**Outward shift of the neighbours and maximum shift of a host atom of lithium vacancies in crystals that contain oxygen**

Each row gives the calculated outward shift of the neighbours and maximum shift of a host atom of one of 8 lithium vacancies in crystals that contain oxygen (MACE-MPA-0+D3(BJ), MACE 0.3.16).

```
crystal    crystal structure                                                                 defect  mean outward shift of neighbours (Å)  max. shift of a host atom (Å)
LiAlO2                  R-3m                                           Li vacancy, cell of 51 atoms                                  0.05                            0.1
Li2NbBiO6                R-3                                           Li vacancy, cell of 39 atoms                                  0.07                            0.1
LiTaO3                   R3c                                           Li vacancy, cell of 39 atoms                                  0.08                            0.1
LiNbO3                   R3c                                           Li vacancy, cell of 39 atoms                                  0.10                            0.1
NaLiNb2O6                 R3                                           Li vacancy, cell of 39 atoms                                  0.11                            0.1
LiInO2              I4_1/amd  Li vacancy, +1.2% biaxial strain in the (001) plane, cell of 31 atoms                                  0.12                            0.1
LiH2BrO                 Cmcm                             Li vacancy (2-fold site), cell of 39 atoms                                  0.14                            0.2
LiHO                       –                                    Li vacancy, sheet, cell of 23 atoms                                  0.15                            0.3
```

The Li vacancy in LiHO has the largest outward shift of the neighbours in the table, 0.15 Å, and the Li vacancy in LiAlO2 the smallest, 0.05 Å. Where the maximum shift of a host atom is larger, the outward shift of the neighbours tends to be larger too.